# Maximum shift of a host atom and outward shift of the neighbours for arsenic vacancies

The table gives maximum shift of a host atom and outward shift of the neighbours for 6 arsenic vacancies, calculated with PET-OMat-S in UPET 0.3.1.

```
crystal      crystal structure                                                defect  max. shift of a host atom (Å)  mean outward shift of neighbours (Å)
Al5In2As6P                  Cm            As vacancy (site 2 of 6), cell of 27 atoms                            0.6                                -0.124
Al12SbAs9P2                 Pm            As vacancy (site 1 of 6), cell of 23 atoms                            0.5                                -0.132
Al5As4P                    R3m            As vacancy (site 1 of 4), cell of 39 atoms                            0.3                                -0.160
Al2GaAs3                    Cm            As vacancy (site 3 of 6), cell of 35 atoms                            0.3                                -0.177
GaAlAs2                    R3m  As vacancy (next to 1 Al and 3 Ga), cell of 27 atoms                            0.2                                -0.183
GaAs               zinc blende                          As vacancy, cell of 31 atoms                            0.2                                -0.194
```

Of the crystals listed, the As vacancy in Al5In2As6P has the largest outward shift of the neighbours (-0.124 Å). The smallest belongs to the As vacancy in GaAs (-0.194 Å). On the whole, the maximum shift of a host atom is larger where the outward shift of the neighbours is larger. Among the crystals, the 3 that contain gallium average -0.185 Å in outward shift of the neighbours. The others average -0.139 Å.